We calculate the transverse speed of sound, estimated Vickers hardness and mean nearest-neighbour distance of 9 crystals that contain arsenic with MACE-MPA-0 in MACE 0.3.16, and the following table reports the results.

| crystal | transverse speed of sound (km/s) | estimated Vickers hardness (GPa) | mean nearest-neighbour distance (Å) |
|---|---|---|---|
| AlB3Sb2As2 (Pm) | 2.7 | 5.5 | 2.22 |
| Al4AsP3 (Amm2) | 4.0 | 6.4 | 2.39 |
| Al2Ga3Sb2As3 (R3m) | 2.4 | 3.9 | 2.52 |
| Al2Ga4As5P (P1) | 2.8 | 5.3 | 2.44 |
| GaIn2AsP2 (Cm) | 2.5 | 4.4 | 2.51 |
| Al4GaAs5 (Cm) | 3.0 | 5.3 | 2.48 |
| In4As3P (I-42m) | 2.1 | 3.5 | 2.62 |
| Al2InAs3 (P3m1) | 2.5 | 4.2 | 2.50 |
| AlGa5In2As8 (Cm) | 2.3 | 4.1 | 2.50 |

Al4AsP3 shows the highest estimated Vickers hardness in the table (6.4 GPa), while In4As3P shows the lowest (3.5 GPa). As a rule, though not without exception, the crystals with the larger mean nearest-neighbour distance show the lower estimated Vickers hardness.

Compare GaIn2AsP2 with AlGa5In2As8. The mean nearest-neighbour distance of GaIn2AsP2 is larger (2.51 Å against 2.50 Å), while its estimated Vickers hardness is higher (4.4 GPa against 4.1 GPa). The 4 crystals that contain indium have a mean estimated Vickers hardness of 4.0 GPa, the others one of 5.3 GPa.